Using CP2K with PBE+D3, we obtained the density and mean nearest-neighbour distance of 16 crystals of space group Cm that contain selenium, listed below. The mean atomic mass is set by the formula, not by the calculations.

\begin{tabular}{lrrr}
\hline
crystal & mean atomic mass (u) & density (g/cm³) & mean nearest-neighbour distance (Å) \\
\hline
Sn4SeS7 & 65 & 4.530 & 2.617 \\
Zn4Se3S & 66 & 5.000 & 2.392 \\
MgZn3Se4 & 67 & 4.686 & 2.472 \\
ZnCu2SnSe3S & 73 & 5.377 & 2.363 \\
CuAgSnSe3 & 88 & 5.731 & 2.469 \\
Bi2Sb2Se3S3 & 99 & 6.178 & 2.802 \\
In6Te4Se3S2 & 100 & 5.486 & 2.665 \\
BiSb3Se6 & 105 & 6.265 & 2.855 \\
Cd3Te2Se & 112 & 5.649 & 2.745 \\
BiSbSe3 & 114 & 6.629 & 2.736 \\
Bi4TeSeS4 & 117 & 6.903 & 2.830 \\
Hg3SeS2 & 124 & 7.594 & 2.580 \\
Bi4TeSe3S2 & 126 & 7.213 & 2.881 \\
Bi3SbTe3SeS2 & 127 & 6.872 & 2.861 \\
Bi3SbTe3Se2S & 132 & 7.051 & 2.924 \\
Bi3SbTe5Se & 147 & 7.267 & 3.048 \\
\hline
\end{tabular}

As a general tendency, the mean atomic mass is higher in crystals whose density is higher. Compare Hg3SeS2 and Bi3SbTe3Se2S: the density is higher for Hg3SeS2 (7.594 g/cm³ against 7.051 g/cm³), while the mean atomic mass of Hg3SeS2 is lower (124 u against 132 u). Density is mean atomic mass over volume per atom, so the larger volume per atom of Bi3SbTe3Se2S (31.124 Å³ against 27.146 Å³ for Hg3SeS2) makes it the less dense crystal despite its heavier atoms. Hg3SeS2 shows the highest density in the table, at 7.594 g/cm³, while Sn4SeS7 shows the lowest, at 4.530 g/cm³. The 3 crystals that contain zinc have a mean density of 5.021 g/cm³, compared with 6.413 g/cm³ for the rest.